For each of 18 crystals of space group Amm2, the minimum optical phonon frequency and bulk modulus were calculated with MACE-MPA-0 using MACE 0.3.16 and are given in the table below.

```
crystal       min. optical phonon at Γ (cm⁻¹)  bulk modulus (GPa)
ScTiPt2                                  73.5              147.42
NbInPb2O6                                44.8               81.35
CaTi2SnO6                               101.1               77.28
Ti2VMn2Zn3                               68.3              103.75
Ta2NbCN2                                111.2              284.06
Ta3B2C                                   91.5              215.00
Y2Mn2AlSb                                73.4               53.34
HfTiFe2H2                                97.6              155.83
CrWSi2Ge2                               133.3              170.78
Ta2Au2P3Cl3                              25.5               57.83
La2Al4Ni3Ag3                             59.0               86.73
Au4SiGeSb4                               18.7               49.38
TiAl2CoNi2                               19.5              158.16
Fe3CoNi2B6                              145.4              243.61
LuYInNi2                                 78.4               81.24
TaMo2CN2                                131.4              402.27
La2CdSi                                  55.2               44.86
ScTaGe2O6                                73.1               93.35
```

Crystals with a higher minimum optical phonon frequency mostly have a higher bulk modulus as well. The tendency does not hold for CaTi2SnO6 and TiAl2CoNi2. Although CaTi2SnO6 has the higher minimum optical phonon frequency, 101.1 cm⁻¹ against 19.5 cm⁻¹, its bulk modulus of 77.28 GPa is lower than the 158.16 GPa of TiAl2CoNi2. Likewise, Y2Mn2AlSb and NbInPb2O6 do not follow the tendency: although the minimum optical phonon frequency of Y2Mn2AlSb (73.4 cm⁻¹) is higher than that of NbInPb2O6 (44.8 cm⁻¹), the bulk modulus of Y2Mn2AlSb (53.34 GPa) is lower than that of NbInPb2O6 (81.35 GPa).